## Point defects in crystals that contain tin: outward shift of the neighbours, defect formation energy and maximum shift of a host atom

The table below lists the outward shift of the neighbours, defect formation energy and maximum shift of a host atom of 13 point defects in crystals that contain tin, calculated with PBEsol in VASP 6.6.1.

| crystal | crystal structure | defect | mean outward shift of neighbours (Å) | defect formation energy (eV) | max. shift of a host atom (Å) |
|---|---|---|---|---|---|
| SiGe2SnO8 | P2 | Ge vacancy (site 2 of 2), cell of 23 atoms | 0.075 | 11.1 | 0.194 |
| TiSnPb2O6 | R3m | Pb vacancy (site 2 of 2), cell of 29 atoms | 0.161 | 4.8 | 0.200 |
| Si3Sn2C5 | R3m | C-on-Si antisite (site 2 of 3), cell of 30 atoms | -0.222 | 4.7 | 0.262 |
| HfSnO4 | I4_1md | O vacancy (next to 2 Hf and 1 Sn), cell of 23 atoms | -0.051 | 4.5 | 0.708 |
| SiGeSn2O8 | Immm | O vacancy (next to 1 Ge, 1 Si and 1 Sn), cell of 23 atoms | -0.179 | 3.9 | 0.722 |
| SnPb2S3 | P-3m1 | Sn-on-S antisite (next to 6 Pb), cell of 24 atoms | 0.035 | 2.8 | 0.111 |
| Si5Ge6Sn | Cm | Si vacancy (site 2 of 5), cell of 35 atoms | -0.186 | 2.6 | 0.339 |
| MgAuSn | half-Heusler | Mg vacancy, cell of 23 atoms | 0.023 | 2.0 | 0.057 |
| SiSnC2 | P3m1 | Sn-on-Si antisite (site 1 of 2), cell of 32 atoms | 0.174 | 1.6 | 0.181 |
| GeSn5N8 | F-43m | N vacancy (next to 4 Sn), cell of 27 atoms | -0.017 | 1.5 | 0.195 |
| SiGe2Sn3N8 | Pm | N vacancy (site 2 of 8), cell of 27 atoms | -0.156 | 1.1 | 0.443 |
| Si9SnC2 | Cm | C vacancy (next to 4 Si), cell of 35 atoms | -0.192 | 0.5 | 1.397 |
| Cd5Sn | R32 | Cd vacancy (next to 10 Cd and 2 Sn), cell of 23 atoms | -0.093 | 0.3 | 0.316 |

In most cases, the crystal with the larger outward shift of the neighbours has the smaller maximum shift of a host atom. Compare the O vacancy in HfSnO4 and the C-on-Si antisite in Si3Sn2C5: the O vacancy in HfSnO4 has a larger outward shift of the neighbours, -0.051 Å against -0.222 Å, and still its maximum shift of a host atom of 0.708 Å is larger than the 0.262 Å of the C-on-Si antisite in Si3Sn2C5. Comparing the Pb vacancy in TiSnPb2O6 with the Mg vacancy in MgAuSn gives another case of this kind. The outward shift of the neighbours is larger for the Pb vacancy in TiSnPb2O6, 0.161 Å against 0.023 Å for the Mg vacancy in MgAuSn, but the maximum shift of a host atom of the Pb vacancy in TiSnPb2O6, at 0.200 Å, is larger than the 0.057 Å found for the Mg vacancy in MgAuSn. At the top of the range in outward shift of the neighbours sits the Sn-on-Si antisite in SiSnC2 with 0.174 Å, and at the bottom the C-on-Si antisite in Si3Sn2C5 with -0.222 Å.